For 10 films that contain zinc we ran PBE+D3(BJ) calculations in SIESTA. The table shows the resulting band gap, ionisation energy and electron affinity. The geometries come from an earlier relaxation with PBEsol.

```
crystal          crystal structure    film  band gap (eV)  ionisation energy (eV)  electron affinity (eV)
ZnSb2O6(001)              P4_2/mnm  18.7 Å            0.6                    6.84                    6.22
ZnCdHg4Se6(010)                 Cm   6.4 Å            1.3                    5.45                    4.11
ZnSnO3(001)                   C2/m  17.7 Å            1.3                    7.46                    6.12
Mg3ZnSe4(11-20)               R-3m   7.6 Å            1.4                    4.99                    3.63
MgZn2CdO4(010)                  Cm   5.0 Å            1.7                    5.63                    3.92
MgZnO2(11-20)                  R3m   8.1 Å            2.1                    5.21                    3.13
ZnTe(10-10)               wurtzite   7.4 Å            2.1                    5.12                    3.03
ZnGa2S4(101)                 I-42m  13.9 Å            2.1                    6.07                    3.94
MgZnSeS(11-20)                 R3m   8.0 Å            2.7                    6.03                    3.29
MgZn3S4(100)                Pmn2_1   7.7 Å            3.2                    6.10                    2.86
```

MgZn3S4(100) comes out on top in band gap, at 3.2 eV, while ZnSb2O6(001) sits at the bottom with 0.6 eV. On the whole, a larger band gap goes with a smaller electron affinity in this table. Expect some exceptions. Compare ZnGa2S4(101) with Mg3ZnSe4(11-20): ZnGa2S4(101) has a larger band gap (2.1 eV versus 1.4 eV), and still its electron affinity of 3.94 eV is larger than the 3.63 eV of Mg3ZnSe4(11-20). Likewise, MgZnSeS(11-20) and ZnTe(10-10) do not follow the pattern. Although the band gap of MgZnSeS(11-20) (2.7 eV) is larger than that of ZnTe(10-10) (2.1 eV), the electron affinity of MgZnSeS(11-20) (3.29 eV) is larger than that of ZnTe(10-10) (3.03 eV). Crystals that contain sulfur (3 of them) have a mean band gap of 2.7 eV, whereas the other crystals average 1.5 eV.